## Crystals that contain hafnium: calculated maximum zone-centre phonon frequency without LO shift and density

The following table summarizes the maximum zone-centre phonon frequency without LO shift and density calculated for 14 crystals that contain hafnium, where every calculation used rev-vdW-DF2 in VASP. These calculations do not establish that all of the crystals can be made. Some of them exist only on paper.

<table>
<tr><th>crystal</th><th>structure</th><th>max. phonon at Γ, no LO shift (cm⁻¹)</th><th>density (g/cm³)</th></tr>
<tr><td>HfN</td><td>rock salt</td><td>502.3</td><td>13.889</td></tr>
<tr><td>Hf2Si2SeS</td><td>P4mm</td><td>338.8</td><td>8.380</td></tr>
<tr><td>HfTiS4</td><td>P-3m1</td><td>350.2</td><td>4.805</td></tr>
<tr><td>HfPtSi</td><td>half-Heusler</td><td>258.3</td><td>11.905</td></tr>
<tr><td>HfH2</td><td>I4/mmm</td><td>1400.7</td><td>11.624</td></tr>
<tr><td>HfSnSe2S2</td><td>P-3m1</td><td>332.3</td><td>6.025</td></tr>
<tr><td>HfSe2</td><td>CdI2 type</td><td>215.0</td><td>7.501</td></tr>
<tr><td>HfTe2</td><td>CdI2 type</td><td>178.2</td><td>8.063</td></tr>
<tr><td>HfPbO3</td><td>P4mm</td><td>561.1</td><td>10.114</td></tr>
<tr><td>HfSeS</td><td>P3m1</td><td>299.2</td><td>6.854</td></tr>
<tr><td>Hf2Pd</td><td>antifluorite</td><td>150.2</td><td>11.774</td></tr>
<tr><td>HfO2</td><td>CdI2 type</td><td>554.9</td><td>8.398</td></tr>
<tr><td>HfPtSe2S2</td><td>Cm</td><td>357.4</td><td>7.576</td></tr>
<tr><td>HfB2</td><td>P6/mmm</td><td>805.0</td><td>11.229</td></tr>
</table>

Among the crystals in the table, HfH2 has the highest maximum zone-centre phonon frequency without LO shift (1400.7 cm⁻¹), whereas Hf2Pd has the lowest (150.2 cm⁻¹). No systematic connection between the maximum zone-centre phonon frequency without LO shift and the density is apparent in these data.